Crystals of four elements and their calculated band gaps

For 11 crystals of four elements, I computed the band gaps with VASP at the optB88-vdW level, and the results are collected in the following table. The geometry of each crystal comes from a prior relaxation with rev-vdW-DF2. The column of mean atomic masses is derived from the formulas alone.

| crystal | structure | band gap (eV) | mean atomic mass (u) |
|---|---|---|---|
| CdSnP2S6 | R3 | 1.766 | 48.5 |
| GePbI2F2 | R-3m | 1.448 | 95.3 |
| GeBi3SbS7 | P3m1 | 0.581 | 87.1 |
| GeBi3SbTe7 | P3m1 | 0.337 | 142.9 |
| GeBi3SbSe7 | P3m1 | 0.223 | 114.5 |
| GeBiSbSe4 | R3m | 0.217 | 102.8 |
| Ge2BiSbTe5 | R3m | 0.214 | 123.8 |
| Ti2TeSe2S | P3m1 | 0.000 | 68.9 |
| Ge3Sn4Pb4C5 | P3m1 | 0.000 | 98.8 |
| CdPbPCl | P3m1 | 0.000 | 96.5 |
| ZrW2MoS8 | P-6m2 | 0.000 | 67.6 |

No consistent trend in band gap appears along GeBi3SbS7 0.581 eV, GeBi3SbSe7 0.223 eV, GeBi3SbTe7 0.337 eV, even though only one element changes down a group. Sorting the crystals by band gap does not bring their mean atomic masses into any recognizable pattern.